Longitudinal speed of sound, shear modulus and maximum zone-centre phonon frequency without LO shift of crystals of three elements

We calculate the longitudinal speed of sound, shear modulus and maximum zone-centre phonon frequency without LO shift of 8 crystals of three elements with PET-OMat-S, using UPET 0.3.1, and collect the results below.

| crystal | structure | longitudinal speed of sound (km/s) | shear modulus (GPa) | max. phonon at Γ, no LO shift (cm⁻¹) |
|---|---|---|---|---|
| ScAlO3 | cubic perovskite | 9.557 | 126.60 | 837.99 |
| SiSn3C4 | P-43m | 6.727 | 100.30 | 660.53 |
| Hf7CN6 | R-3m | 5.719 | 144.06 | 606.25 |
| Fe2CoNi | Cmcm | 5.589 | 60.50 | 286.48 |
| NaSmS2 | P4/mmm | 4.957 | 33.52 | 260.16 |
| TiNiPt | Imm2 | 4.754 | 61.05 | 231.04 |
| In3As2P | Imm2 | 4.154 | 27.67 | 291.63 |
| TaNbBi2 | Imm2 | 3.598 | 36.66 | 198.17 |

The longitudinal speed of sound and the maximum zone-centre phonon frequency without LO shift mostly increase together across the table. Compare NaSmS2 and In3As2P. The longitudinal speed of sound of NaSmS2 is higher, 4.957 km/s against 4.154 km/s, yet its maximum zone-centre phonon frequency without LO shift of 260.16 cm⁻¹ is lower than the 291.63 cm⁻¹ of In3As2P. ScAlO3 tops the table in longitudinal speed of sound with 9.557 km/s. TaNbBi2 sits at the bottom with 3.598 km/s.